This table holds the density and mean nearest-neighbour distance that I calculated for 8 crystals that contain tantalum. The calculations were done with PET-MAD-S 1.6 in UPET 0.3.1.

```
crystal     structure  density (g/cm³)  mean nearest-neighbour distance (Å)
Ta3Au           Pm-3n           17.361                                 2.68
YTaO4            P2/c            7.540                                 1.97
TiTa4WC6         C2/m           13.173                                 2.20
Ta2PN2Cl           Pc            8.853                                 2.22
Ta2NbMo2C5     I4/mmm           10.811                                 2.18
TaMoC2            P-6           10.862                                 2.11
TaNbO3             Cm            9.307                                 2.08
Ta5Ge3         I4/mcm           14.111                                 2.63
```

In most cases I see a larger mean nearest-neighbour distance go along with a higher density. This does not hold for TaMoC2 and Ta2PN2Cl. Although TaMoC2 has the higher density (10.862 g/cm³ against 8.853 g/cm³), its mean nearest-neighbour distance of 2.11 Å is smaller than that of Ta2PN2Cl, 2.22 Å. The largest value of mean nearest-neighbour distance in this set, 2.68 Å, is that of Ta3Au. The smallest, 1.97 Å, is that of YTaO4.